Maximum zone-centre phonon frequency without LO shift and minimum optical phonon frequency of crystals that contain titanium

For 13 crystals that contain titanium I computed maximum zone-centre phonon frequency without LO shift and minimum optical phonon frequency at the MACE-MPA-0+D3(BJ) level in MACE 0.3.16. The table gives the values. The mean atomic mass is not a result of the calculations. It follows directly from the formula.

| crystal | structure | mean atomic mass (u) | max. phonon at Γ, no LO shift (cm⁻¹) | min. optical phonon at Γ (cm⁻¹) |
|---|---|---|---|---|
| HfTi2Pb3O9 | P4/mmm | 69 | 785 | -183 |
| ZrTi2Pb3O9 | Cmmm | 64 | 814 | -178 |
| HfTiS4 | I4_1/amd | 59 | 462 | -36 |
| TiHgCl2O2 | Pmm2 | 59 | 470 | -181 |
| Sr2TiPbO6 | I4/m | 53 | 724 | -72 |
| SrTi2PbO6 | P4mm | 49 | 792 | -88 |
| ZrTiS4 | P-3m1 | 45 | 344 | 27 |
| BaCaTiSnO6 | I-4 | 44 | 752 | -90 |
| Sr3ZrTi2O9 | Cmmm | 40 | 836 | -199 |
| SrTiO3 | I4/mcm | 37 | 825 | -70 |
| TiVO4 | P2_1/m | 27 | 960 | 21 |
| TiSiO4 | F-43m | 23 | 1019 | -76 |
| TiSiO4 | P2 | 23 | 1097 | -81 |

Of all the crystals, TiSiO4 (P2) has the highest maximum zone-centre phonon frequency without LO shift, at 1097 cm⁻¹, and ZrTiS4 has the lowest, at 344 cm⁻¹. The mean atomic mass and the maximum zone-centre phonon frequency without LO shift tend to move in opposite directions: a higher mean atomic mass usually comes with a lower maximum zone-centre phonon frequency without LO shift. HfTi2Pb3O9 and ZrTiS4 are an exception. HfTi2Pb3O9 has the higher mean atomic mass (69 u against 45 u). Yet its maximum zone-centre phonon frequency without LO shift is higher, at 785 cm⁻¹ against 344 cm⁻¹. I record a further deviation for ZrTi2Pb3O9 relative to Sr2TiPbO6: the mean atomic mass of ZrTi2Pb3O9 (64 u) is higher than that of Sr2TiPbO6 (53 u), whereas the maximum zone-centre phonon frequency without LO shift of ZrTi2Pb3O9 (814 cm⁻¹) is higher than that of Sr2TiPbO6 (724 cm⁻¹). Any frequency below zero in the following table stands for an imaginary phonon mode. When I find one, I conclude that the structure is not stable in this form.